Films with (0001) faces: minimum direct gap, electron affinity and ionisation energy

For 11 films with (0001) faces, we calculated the minimum direct gap, electron affinity and ionisation energy with PBEsol as implemented in GPAW 26.7.0.

\begin{tabular}{lrrrrr}
\hline
crystal & crystal structure & film & minimum direct gap (eV) & electron affinity (eV) & ionisation energy (eV) \\
\hline
LuF3(0001) & P-3c1 & 6.8 Å & 6.8 & 2.1 & 8.8 \\
SiO2(0001) & P3\_121 & 5.4 Å & 3.7 & 4.7 & 8.3 \\
Ti3Zn2O8(0001) & R-3m & 9.4 Å & 2.5 & 4.3 & 6.8 \\
Ge15Sb2N18(0001) & – & 8 Å, Sb at the surface & 0.7 & 4.4 & 5.2 \\
Al8In2O15(0001) & – & 11 Å, In at the surface & 2.1 & 2.5 & 4.6 \\
Ge(0001) & P6\_3/mmc & 6.7 Å, H-capped & 0.7 & 3.9 & 4.6 \\
Mg3P2(0001) & P-3m1 & 13.0 Å & 1.9 & 2.2 & 3.9 \\
C(0001) & P6\_3/mmc & 6.2 Å, H-capped & 2.6 & 0.9 & 3.5 \\
Na3Bi(0001) & P6\_3/mmc & 4.8 Å & 0.2 & 2.6 & 2.8 \\
K3Sb(0001) & P6\_3/mmc & 16.0 Å & 0.6 & 1.9 & 2.4 \\
Y2Al8O15(0001) & – & 11 Å, Y at the surface & 0.7 & 1.1 & 1.7 \\
\hline
\end{tabular}

Across the table, the minimum direct gap spans from 0.2 eV for Na3Bi(0001) up to 6.8 eV for LuF3(0001). In most cases, the crystals with the larger minimum direct gap also have the higher ionisation energy. C(0001) and Ge15Sb2N18(0001) run against this tendency. C(0001) has the larger minimum direct gap of the two (2.6 eV against 0.7 eV), yet its ionisation energy is lower (3.5 eV against 5.2 eV).